## Crystals of space group Pmm2 that contain nitrogen and their lattice parameter a and density

This table covers 6 crystals of space group Pmm2 that contain nitrogen. Their lattice parameter a and density were calculated with vdW-DF-cx using SIESTA 5.4.2. The mean atomic mass is not a calculated result. It follows from the chemical formula.

| crystal | a (Å) | mean atomic mass (u) | density (g/cm³) |
|---|---|---|---|
| WMoN2 | 2.8559 | 77 | 12.602 |
| TiWN2 | 2.7863 | 65 | 10.983 |
| CrMoN2 | 2.7210 | 44 | 8.101 |
| TiMoN2 | 2.7656 | 43 | 7.330 |
| TiNbN2 | 2.7826 | 42 | 6.851 |
| Al3B5N8 | 2.7168 | 15 | 2.607 |

Of the crystals listed, WMoN2 has the largest lattice parameter a, 2.8559 Å, and Al3B5N8 the smallest, 2.7168 Å. A higher mean atomic mass goes, on the whole, with a larger lattice parameter a. Against the trend, CrMoN2 combines a higher mean atomic mass than TiNbN2 (44 u versus 42 u) with a smaller lattice parameter a (2.7210 Å versus 2.7826 Å).